**Calculated elastic constant C33 and Young's modulus for crystals of three elements**

Calculated values only: elastic constant C33 and Young's modulus of 13 crystals of three elements, obtained with the unnamed code at the r2SCAN level.

```
crystal    structure  C33 (GPa)  Young's modulus (GPa)
Al2BiAs         P3m1        123                     80
SiGeO4           I-4         71                     58
Ti2Co3Ir3       R-3m        534                    385
HfTi2C3       I4/mmm        523                    450
Ag3Br2Cl       P-3m1         55                     27
In5BN6          P31m        286                    188
CoRuSi4       P4/mmm        254                    186
ScGaO3           R3c        267                    219
NiAgSn2        P-3m1        136                     98
ZrSF2         P4/mmm        324                    114
AlIn3N4         P3m1        286                    170
HfSF2         P4/mmm        350                    126
In2ICl        P4/mmm         38                     14
```

Broadly, where the elastic constant C33 is higher, the Young's modulus is higher too. Compare HfSF2 with ScGaO3. The elastic constant C33 of HfSF2 is 350 GPa, that of ScGaO3 267 GPa, and yet the Young's modulus of HfSF2 (126 GPa) is lower than that of ScGaO3 (219 GPa).